Crystals of space group P6_3/mmc: density and maximum zone-centre phonon frequency without LO shift

8 crystals of space group P6_3/mmc were calculated with PBE in GPAW 26.7.0. The table gives their density and maximum zone-centre phonon frequency without LO shift.

```
crystal	density (g/cm³)	max. phonon at Γ, no LO shift (cm⁻¹)
TaC	12.13	698
NbC	6.62	668
Sn2SN2	6.44	553
VC	4.92	719
ScN	3.63	498
KLiTe2	3.49	194
K3P	1.72	165
Li3P	1.45	483
```

Where the density is higher, the maximum zone-centre phonon frequency without LO shift is usually higher too. Counterexample: NbC, density 6.62 g/cm³, maximum zone-centre phonon frequency without LO shift 668 cm⁻¹, against VC, density 4.92 g/cm³, maximum zone-centre phonon frequency without LO shift 719 cm⁻¹. The density is higher for NbC, the maximum zone-centre phonon frequency without LO shift lower.